Listed below are 10 zirconium-doped crystals together with their distance to the site's neighbours, maximum gap near the Fermi level and change in volume per atom. Each value is the result of a PBEsol calculation performed in VASP.

| crystal | crystal structure | defect | mean distance to neighbours (Å) | max. gap near the Fermi level (eV) | change in volume (%) |
|---|---|---|---|---|---|
| ZnO | wurtzite | Zr-doped, cell of 36 atoms | 1.99 | 0.72 | 3.33 |
| BaTiO3 | cubic perovskite | Zr-doped, cell of 40 atoms | 2.08 | 1.79 | 2.03 |
| TaNbO5 | Immm | Zr-doped, cell of 28 atoms | 2.08 | 2.00 | 1.49 |
| Sc2AlInO6 | R3 | Zr-doped, cell of 40 atoms | 2.09 | 3.31 | 1.14 |
| ScBiO3 | R3c | Zr-doped, cell of 30 atoms | 2.10 | 2.91 | 0.89 |
| NaScO2 | I4_1/amd | Zr-doped, cell of 32 atoms | 2.15 | 3.44 | 0.81 |
| Sc2AlIn3N6 | P3m1 | Zr-doped, cell of 36 atoms | 2.23 | 0.79 | 0.45 |
| HfTiO4 | I-4m2 | Zr-doped, cell of 30 atoms | 2.07 | 2.25 | 0.34 |
| LuYO3 | P3m1 | Zr-doped, +1% biaxial strain in the (0001) plane, cell of 30 atoms | 2.13 | 3.83 | -0.60 |
| Y2ScInN4 | P2/m | Zr-doped, cell of 32 atoms | 2.29 | 0.56 | -1.29 |

As a rule, the crystals whose change in volume per atom is larger are those whose distance to the site's neighbours is smaller. The tendency is not without exceptions. One departure from the trend concerns Zr-doped Sc2AlInO6 and Zr-doped HfTiO4. With a change in volume per atom of 1.14 %, Zr-doped Sc2AlInO6 lies above Zr-doped HfTiO4 at 0.34 %, but its distance to the site's neighbours, 2.09 Å, is larger than that of Zr-doped HfTiO4, 2.07 Å. The tendency likewise fails for Zr-doped Sc2AlIn3N6 relative to Zr-doped LuYO3. With values of 0.45 % and -0.60 %, the change in volume per atom of Zr-doped Sc2AlIn3N6 is larger, whereas its distance to the site's neighbours (2.23 Å) is larger than that of Zr-doped LuYO3 (2.13 Å). The change in volume per atom ranges from -1.29 % for Zr-doped Y2ScInN4 to 3.33 % for Zr-doped ZnO.